Runs with r2SCAN in GPAW 26.7.0 give the band gaps of 9 crystals with the rock-salt structure shown below. The crystal structures come from an earlier relaxation with rev-vdW-DF2. The atomic mass column needs no calculation. Each value derives from the formula.

| crystal | band gap (eV) | mean atomic mass (u) |
|---|---|---|
| BN | 1.28 | 12.4 |
| CuO | 0.00 | 39.8 |
| GeS | 0.00 | 52.3 |
| GaTe | 0.00 | 98.7 |
| GeTe | 0.21 | 100.1 |
| PbS | 0.62 | 119.6 |
| CdTe | 0.00 | 120.0 |
| PbSe | 0.61 | 143.1 |
| PbTe | 1.04 | 167.4 |

- In this set, mean atomic masses do not follow band gaps in any clear way.
- Averaged over the 3 crystals that contain lead, the band gap is 0.76 eV. The others average 0.25 eV.
- The band gap follows no single direction through the series PbS 0.62 eV, PbSe 0.61 eV, PbTe 1.04 eV.